Below are 11 films that contain tin. Their mean nearest-neighbour distance, minimum direct gap and electron affinity come from calculations with PBE, run in VASP.

```
crystal,crystal structure,film,mean nearest-neighbour distance (Å),minimum direct gap (eV),electron affinity (eV)
GeSnO4(110),I4_1md,9.4 Å,1.911,1.489,6.46
SnO2(001),Pa-3,5.2 Å,2.030,1.044,6.27
HfSnO4(010),Cmmm,13.8 Å,2.034,1.766,5.62
ZnSnO3(100),C2/m,10.4 Å,2.009,1.643,5.16
SnPbTeS(11-20),R3m,6.6 Å,2.742,0.709,3.99
TiSnPb2O6(100),I4/m,11.4 Å,2.056,2.117,3.88
SnPbTeSe(11-20),R3m,8.9 Å,2.871,0.908,3.78
SnTe(001),rock salt,12.8 Å,2.986,0.526,3.62
SnPbTe2(110),P4/mmm,13.0 Å,3.076,0.742,3.54
SnPb2SeS2(010),Cm,4.3 Å,2.715,1.587,3.20
Rb2SnF6(10-10),P-3m1,5.4 Å,2.219,5.247,1.94
```

GeSnO4(110) has the largest electron affinity in the table, 6.46 eV. At the other end, Rb2SnF6(10-10) has the smallest electron affinity, 1.94 eV. Compare the columns for mean nearest-neighbour distance and electron affinity. Where the mean nearest-neighbour distance is larger, the electron affinity is mostly smaller.

SnPbTeSe(11-20) and Rb2SnF6(10-10) go against this tendency. SnPbTeSe(11-20) has the larger mean nearest-neighbour distance of the two (2.871 Å and 2.219 Å), but its electron affinity of 3.78 eV is larger than that of Rb2SnF6(10-10), which is 1.94 eV. A further exception comes from SnTe(001) and SnPb2SeS2(010). Here SnTe(001) has a larger mean nearest-neighbour distance of 2.986 Å, while SnPb2SeS2(010) has 2.715 Å. Even so, the electron affinity of SnTe(001) is larger: 3.62 eV against 3.20 eV. A useful pair is SnO2(001) and TiSnPb2O6(100). Their mean nearest-neighbour distance is almost equal (2.030 Å and 2.056 Å), but the electron affinity is 6.27 eV for SnO2(001) and 3.88 eV for TiSnPb2O6(100). Of the crystals in the table, 5 contain oxygen. These have a mean electron affinity of 5.48 eV. The other crystals have a mean of 3.35 eV.